### Calculated volume per atom and formation energy of crystals that contain nickel

For 8 crystals that contain nickel I calculated the volume per atom and formation energy with PBEsol, using GPAW, and the following table sets out the results. The mean atomic mass in the table is not a result of the calculations. It follows directly from the formula.

```
crystal                    volume per atom (Å³)  mean atomic mass (u)  formation energy (eV/atom)
NiCu4AgSn2 (Pm)                           14.36                 82.27                      -0.021
Fe3CoNiPt (P4mm)                          11.88                 80.04                      -0.042
NiAs2 (C2/c)                              17.07                 69.51                      -0.159
Ni4Hg3Si3 (Pm)                            14.82                 92.08                      -0.196
Fe3NiAs4 (Pm)                             13.07                 65.74                      -0.314
Ni3Pd2PtSiGe2 (Pm)                        13.20                 84.15                      -0.500
Co2NiS4 (spinel)                          13.96                 43.54                      -0.599
CsNiF3 (cubic perovskite)                 14.24                 49.72                      -2.076
```

I find the largest volume per atom for NiAs2, at 17.07 Å³, and the smallest for Fe3CoNiPt, at 11.88 Å³. Knowing the volume per atom of a crystal in this table tells us little about its mean atomic mass.